### Crystals of space group C2/m, calculated mean nearest-neighbour distance and density

In the table below, 17 crystals of space group C2/m are listed together with their mean nearest-neighbour distance and density, which were calculated with PBE using VASP. The mean atomic mass in the table is not a result of the calculations but follows from the formula.

| crystal | mean atomic mass (u) | mean nearest-neighbour distance (Å) | density (g/cm³) |
|---|---|---|---|
| Mg5ZnO6 | 24 | 2.12 | 4.0 |
| Al4Ni3 | 41 | 2.42 | 4.7 |
| VCo4Mo | 64 | 2.51 | 9.0 |
| Na2MnO3 | 25 | 2.06 | 3.9 |
| NaFeO2 | 28 | 2.13 | 4.2 |
| Zr6CN5 | 52 | 2.29 | 7.1 |
| S | 32 | 2.27 | 2.6 |
| Li5TaS5 | 34 | 2.44 | 3.1 |
| Hf3TiO8 | 59 | 2.03 | 8.1 |
| Zr5NbN6 | 53 | 2.27 | 7.4 |
| Ge5Sn | 80 | 2.52 | 5.2 |
| Pb6Se5O | 138 | 2.87 | 8.1 |
| Hf3NbO8 | 63 | 2.07 | 8.3 |
| TiTa2NbO8 | 53 | 2.03 | 7.4 |
| Zr2HfSnS8 | 61 | 2.57 | 4.2 |
| NiSnBi2O8 | 60 | 1.94 | 7.3 |
| Bi4TeSeO4 | 111 | 2.55 | 9.2 |

For most entries, a higher mean atomic mass is accompanied by a higher density. An exception is found in Ge5Sn and Hf3TiO8: Ge5Sn has the higher mean atomic mass of the two (80 u against 59 u), yet its density is lower than that of Hf3TiO8 (5.2 g/cm³ against 8.1 g/cm³). Ge5Sn is the less dense of the two although its atoms are heavier. This is explained by the larger volume per atom of Ge5Sn, 25.84 Å³ against 12.18 Å³ for Hf3TiO8. Since density is the mean atomic mass divided by the volume per atom, the larger volume outweighs the larger mass. Averaged over the 3 crystals that contain sulfur, the density is 3.3 g/cm³, and averaged over the others, 6.7 g/cm³. The densities obtained with PBE are usually slightly too low, since this method usually gives volumes slightly larger than measured.